## Fermi velocity and density of states near the Fermi level in a set of crystals that contain magnesium

The table below lists the Fermi velocity and density of states near the Fermi level of 18 crystals that contain magnesium, as calculated with PBE in GPAW 26.7.0. The crystal structures had been relaxed with PBEsol before these calculations. The mean atomic mass follows from the formula and is therefore not a calculated result.

| crystal | structure | mean Fermi velocity (×10⁵ m/s) | DOS within 0.2 eV of the Fermi level (states/eV per atom) | mean atomic mass (u) |
|---|---|---|---|---|
| MgIn | P4/mmm | 13.0 | 0.39 | 69.56 |
| MgBC | P-6m2 | 11.3 | 0.17 | 15.71 |
| LiMg | CsCl type | 9.2 | 0.41 | 15.62 |
| LiMg2Pt | Heusler | 8.3 | 0.36 | 62.66 |
| MgPd | CsCl type | 8.3 | 0.43 | 65.36 |
| MgNiH2 | P4/mmm | 7.8 | 0.17 | 21.25 |
| Mg2AgPt | P4/mmm | 7.8 | 0.36 | 87.89 |
| MgIn2As | Cm | 7.4 | 0.23 | 82.22 |
| MgHgS2 | P4/mmm | 5.4 | 0.20 | 72.25 |
| MgZrGaRu | F-43m | 4.4 | 0.62 | 71.58 |
| MgZrInRu | P4mm | 4.2 | 0.52 | 82.85 |
| LaMgAg2 | Heusler | 4.2 | 0.89 | 94.74 |
| MgPd3 | Cu3Au type | 3.6 | 0.98 | 85.89 |
| MgRuP2 | R3m | 3.5 | 0.82 | 46.83 |
| MgFeCuMo | P4mm | 3.4 | 0.65 | 59.91 |
| Mg2ScTa | Pmm2 | 2.9 | 0.97 | 68.63 |
| MgCoO2 | R-3m | 1.3 | 0.65 | 28.81 |
| MgCuNF | P3m1 | 1.2 | 1.20 | 30.21 |

As the Fermi velocity increases, the density of states near the Fermi level mostly decreases. Compare MgIn with MgNiH2. The Fermi velocity is higher for MgIn (13.0 ×10⁵ m/s, against 7.8 ×10⁵ m/s), while the density of states near the Fermi level of MgIn is higher (0.39 states/eV per atom, against 0.17 states/eV per atom).